Table of density and lattice parameter b for crystals of space group Pmmm that contain copper

The table lists density and lattice parameter b for 12 crystals of space group Pmmm that contain copper, calculated with r2SCAN in GPAW 26.7.0. The mean atomic mass is taken from the formula, not computed. Calculations of this kind do not show whether all of these crystals can be made. Some exist only on paper.

\begin{tabular}{lrrr}
\hline
crystal & mean atomic mass (u) & density (g/cm³) & b (Å) \\
\hline
Ti2AlCu & 47 & 5.14 & 3.877 \\
TaCuBr2F & 85 & 6.19 & 4.079 \\
Al4NiCu2Ag & 50 & 6.20 & 5.788 \\
Ba2LaCu3O7 & 55 & 6.58 & 3.937 \\
Nb2AlCu & 69 & 7.26 & 4.014 \\
Al4NiCu2Pt & 61 & 7.76 & 5.857 \\
NbAlCuRu & 71 & 8.13 & 4.251 \\
Ti2TaNbCu2Ru2 & 87 & 9.68 & 4.413 \\
AlCuIr & 94 & 9.82 & 4.185 \\
Al3Co2CuW2 & 79 & 9.91 & 3.972 \\
AlCuAgPt & 98 & 11.27 & 3.888 \\
InCuAgIr & 120 & 12.67 & 3.929 \\
\hline
\end{tabular}

A plot of lattice parameter b against mean atomic mass for these crystals would show scatter rather than a trend.